Calculated lattice parameter a, formation energy and density of crystals of the Cu3Au type

The table below gives calculated lattice parameter a, formation energy and density for 7 crystals of the Cu3Au type, obtained with r2SCAN as implemented in VASP.

| crystal | a (Å) | formation energy (eV/atom) | density (g/cm³) |
|---|---|---|---|
| Cu3Ir | 3.663 | 0.1028 | 12.94 |
| NiMo3 | 3.855 | 0.1479 | 10.04 |
| Ti3Rh | 3.995 | −0.2975 | 6.42 |
| Au3Rh | 4.048 | 0.1592 | 17.37 |
| VAg3 | 4.107 | 0.2586 | 8.98 |
| Hf3Cu | 4.247 | 0.1258 | 12.99 |
| LaIn3 | 4.768 | −0.5978 | 7.40 |

Of the crystals listed, Cu3Ir has the smallest lattice parameter a (3.663 Å) and LaIn3 the largest (4.768 Å). The lattice parameter a of a crystal here gives little indication of its formation energy.